**Outward shift of the neighbours and maximum shift of a host atom of tin vacancies**

The table lists the outward shift of the neighbours and maximum shift of a host atom of 7 tin vacancies, all calculated with LDA in GPAW.

| crystal | crystal structure | defect | mean outward shift of neighbours (Å) | max. shift of a host atom (Å) |
|---|---|---|---|---|
| Si5SnC6 | P3m1 | Sn vacancy, cell of 47 atoms | 0.0 | 0.162 |
| Ge2SnTe2Se | P3m1 | Sn vacancy, cell of 23 atoms | 0.1 | 0.240 |
| Ge8Sn3C | Pm | Sn vacancy (next to 2 Ge and 2 Sn), cell of 23 atoms | −0.6 | 2.089 |
| GeSn | P3m1 | Sn vacancy (site 1 of 4), cell of 31 atoms | −0.4 | 0.388 |
| Cd2Sn2Se3S | R3m | Sn vacancy (next to 6 Se), cell of 31 atoms | 0.0 | 0.181 |
| Si2GeSn | Pmm2 | Sn vacancy, +2% biaxial strain in the (001) plane, cell of 31 atoms | −0.4 | 0.548 |
| Ge3Sn | P3m1 | Sn vacancy (site 2 of 2), cell of 31 atoms | −0.5 | 0.599 |

Crystals with a larger outward shift of the neighbours mostly have a smaller maximum shift of a host atom. An exception appears between the Sn vacancy in Ge2SnTe2Se (outward shift of the neighbours 0.1 Å, maximum shift of a host atom 0.240 Å) and the Sn vacancy in Si5SnC6 (outward shift of the neighbours 0.0 Å, maximum shift of a host atom 0.162 Å). The outward shift of the neighbours is larger for the Sn vacancy in Ge2SnTe2Se, but its maximum shift of a host atom is larger. Of all entries, the Sn vacancy in Ge2SnTe2Se has the largest outward shift of the neighbours, 0.1 Å, and the Sn vacancy in Ge8Sn3C the smallest, −0.6 Å.